**Table of density and mean nearest-neighbour distance for crystals of four elements**

For 12 crystals of four elements, the density and mean nearest-neighbour distance were calculated with CHGNet 0.3.0 in the chgnet package and collected in the table below. The mean atomic mass in the table was not a result of the calculations but followed from the formula.

\begin{tabular}{lrrrr}
\hline
crystal & structure & mean atomic mass (u) & density (g/cm³) & mean nearest-neighbour distance (Å) \\
\hline
HfSiGe2O8 & P3 & 40.0 & 3.43 & 1.716 \\
LaScAl2O6 & I-42m & 33.4 & 5.34 & 1.990 \\
Zr2HfTiO8 & Amm2 & 44.7 & 6.58 & 2.014 \\
ZrTiPb2O6 & R3m & 64.9 & 7.66 & 2.065 \\
Ca2TiVO6 & P4/mmm & 27.5 & 3.94 & 2.082 \\
Sr2ZnWO6 & P2\_1/c & 52.0 & 6.59 & 2.093 \\
Mn2FeSnC & P4/mmm & 59.3 & 8.30 & 2.107 \\
La2TiCoO6 & Fm-3m & 48.1 & 6.50 & 2.115 \\
NbFeSe2O2 & Cmmm & 56.4 & 5.71 & 2.216 \\
ZnSnPF & P4/mmm & 58.5 & 5.08 & 2.365 \\
Al12SbAs9P2 & Pm & 49.2 & 3.50 & 2.445 \\
ScTaGe2Pb2 & C2 & 130.9 & 9.95 & 2.833 \\
\hline
\end{tabular}

ScTaGe2Pb2 came out with the highest density (9.95 g/cm³), while HfSiGe2O8 had the lowest (3.43 g/cm³). A higher mean atomic mass tended to go with a higher density in this table. An example that did not follow was ZnSnPF against Zr2HfTiO8. The mean atomic mass was 58.5 u for ZnSnPF and 44.7 u for Zr2HfTiO8, yet the density of ZnSnPF (5.08 g/cm³) was lower than that of Zr2HfTiO8 (6.58 g/cm³). Compared with Zr2HfTiO8, ZnSnPF has heavier atoms yet a lower density. Each atom of ZnSnPF occupies 19.127 Å³ on average, against 11.283 Å³ in Zr2HfTiO8, and this difference accounts for the result. Al12SbAs9P2 compared with LaScAl2O6 is an exception too. Although the mean atomic mass of Al12SbAs9P2 is higher (49.2 u against 33.4 u), its density is lower: 3.50 g/cm³ against 5.34 g/cm³. The lower density of Al12SbAs9P2 comes entirely from the space its atoms occupy. Its volume per atom is 23.376 Å³, compared with 10.373 Å³ for LaScAl2O6, and this more than offsets its heavier atoms. With almost equal mean atomic masses, 59.3 u for Mn2FeSnC and 58.5 u for ZnSnPF, the two crystals still differed clearly in density: 8.30 g/cm³ against 5.08 g/cm³.